### Computed lattice parameter b and volume per atom of crystals of space group Pm that contain silicon

For 15 crystals of space group Pm that contain silicon, the lattice parameter b and volume per atom were calculated with LDA, using GPAW 26.7.0, and are given in the following table.

```
crystal	b (Å)	volume per atom (Å³)
TiNi2PdSi4	2.962	13.112
Si3Ge3N8	2.987	11.288
Ni4Si3Ge	3.338	11.858
Ni2PdPtSi4	3.423	13.066
Pd4Si3Ge	3.470	14.588
Pt4Si3Ge	3.610	14.970
Pt8Si5Ge3	3.613	15.117
Zr2TiWSi4	3.698	15.348
Zr2HfWSi4	3.738	15.859
Si3Ge8C	3.796	19.496
Si7Ge	3.826	20.014
Si5Ge3	3.885	20.627
Ga3Au2Ir2Si3	3.930	15.866
SiGe10Sn	4.018	22.931
Si5GeSn2	4.023	23.067
```

Of all crystals listed, Si5GeSn2 has the largest lattice parameter b (4.023 Å) and TiNi2PdSi4 the smallest (2.962 Å). Crystals with a larger lattice parameter b tend to have a larger volume per atom as well.

The tendency does not hold for Ni4Si3Ge and TiNi2PdSi4. With a lattice parameter b of 3.338 Å, Ni4Si3Ge exceeds TiNi2PdSi4 (2.962 Å), but the volume per atom of Ni4Si3Ge, 11.858 Å³, is smaller than that of TiNi2PdSi4, 13.112 Å³. In the series Ni4Si3Ge 3.338 Å, Pd4Si3Ge 3.470 Å, Pt4Si3Ge 3.610 Å, a single element is replaced by the next one down its group, and the lattice parameter b rises at each step. Of the crystals listed, 3 contain nickel. Their mean lattice parameter b is 3.241 Å, while that of the others is 3.716 Å.